Listed are 11 point defects in crystals that contain nitrogen together with their defect formation energy and outward shift of the neighbours. The values were calculated in UPET with PET-OMAD-S.

| crystal | crystal structure | defect | defect formation energy (eV) | mean outward shift of neighbours (Å) |
|---|---|---|---|---|
| AlGa2N3 | Cmc2_1 | Al-on-Ga antisite (site 2 of 2), cell of 24 atoms | -1.74 | -0.04 |
| WMoN2 | P-6m2 | W vacancy, +1% biaxial strain in the (0001) plane, cell of 35 atoms | -1.46 | 0.06 |
| YScIn2N4 | R-3m | Sc-on-Y antisite, cell of 32 atoms | -0.25 | -0.07 |
| TaNbN2 | Amm2 | Nb-on-Ta antisite, +3% biaxial strain in the (11-20) plane, cell of 32 atoms | -0.09 | 0.02 |
| YSc2N3 | P-3m1 | Y-on-Sc antisite, cell of 24 atoms | 0.71 | 0.06 |
| TaMoN2 | P-6m2 | Mo-on-Ta antisite, cell of 36 atoms | 1.42 | 0.00 |
| W3MoN4 | P3m1 | W vacancy (site 3 of 3), cell of 31 atoms | 2.13 | -0.03 |
| HfTi2N3 | P-3m1 | N vacancy (next to 3 Hf and 3 Ti), cell of 23 atoms | 3.14 | 0.04 |
| HfTiCN | P4/mmm | N vacancy, +0.5% biaxial strain in the (001) plane, cell of 31 atoms | 4.05 | 0.06 |
| Sc3AlN4 | C2/m | Sc vacancy (site 2 of 3), cell of 47 atoms | 9.03 | 0.11 |
| YSc5N6 | P-3m1 | Sc vacancy (site 3 of 3), cell of 35 atoms | 9.73 | 0.16 |

The highest defect formation energy in the table belongs to the Sc vacancy in YSc5N6 (9.73 eV), the lowest to the Al-on-Ga antisite in AlGa2N3 (-1.74 eV). The defect formation energy and the outward shift of the neighbours tend to increase together: where the defect formation energy is higher, the outward shift of the neighbours is mostly larger too.

One departure from this pattern concerns the W vacancy in W3MoN4 and the W vacancy in WMoN2. The defect formation energy of the W vacancy in W3MoN4 is higher (2.13 eV against -1.46 eV), while its outward shift of the neighbours is smaller (-0.03 Å against 0.06 Å). For the subset of 4 crystals that contain scandium, the average defect formation energy amounts to 4.80 eV, whereas the other crystals give an average of 1.06 eV. Only neutral defects are treated, and the energies assume that atoms are exchanged with the pure elements.